# Density of states near the Fermi level, energy above the bulk and mean nearest-neighbour distance calculated for sheets that contain titanium

For 11 sheets that contain titanium we calculated the density of states near the Fermi level, energy above the bulk and mean nearest-neighbour distance with rev-vdW-DF2, using VASP. The results are collected in the table below.

| crystal | form | DOS within 0.2 eV of the Fermi level (states/eV per atom) | energy above the bulk (J/m²) | mean nearest-neighbour distance (Å) |
|---|---|---|---|---|
| TiSnSe3S | single layer | 0.197 | 0.30 | 2.5322 |
| TiTaSnS6 | 2 layers | 0.205 | 0.35 | 2.4215 |
| TiSnSe2S2 | 2 layers | 0.218 | 0.29 | 2.5113 |
| TiSe2 | 5 layers | 0.322 | 0.42 | 2.5543 |
| HfTiTe2Se2 | single layer | 0.325 | 0.36 | 2.6579 |
| TiCrTe4 | single layer | 0.413 | 0.41 | 2.7125 |
| TiS2 | 5 layers | 0.543 | 0.39 | 2.4381 |
| TiMnS2Br2 | 2 layers | 0.638 | 0.29 | 2.4623 |
| TiCl3 | 2 layers | 0.688 | 0.24 | 2.4129 |
| TiCdNiTe4 | single layer | 0.800 | 0.41 | 2.7436 |
| Ti2Te2C | 2 layers | 0.820 | 0.38 | 2.3784 |

- No clear relationship between the mean nearest-neighbour distance and the density of states near the Fermi level is apparent in this table.
- Averaged over the 3 crystals that contain tin, the density of states near the Fermi level is 0.207 states/eV per atom. For the other crystals the mean is 0.569 states/eV per atom.
- TiTaSnS6 and TiCl3 are almost indistinguishable in mean nearest-neighbour distance (2.4215 Å against 2.4129 Å), yet their density of states near the Fermi level differs substantially, being 0.205 states/eV per atom for TiTaSnS6 and 0.688 states/eV per atom for TiCl3.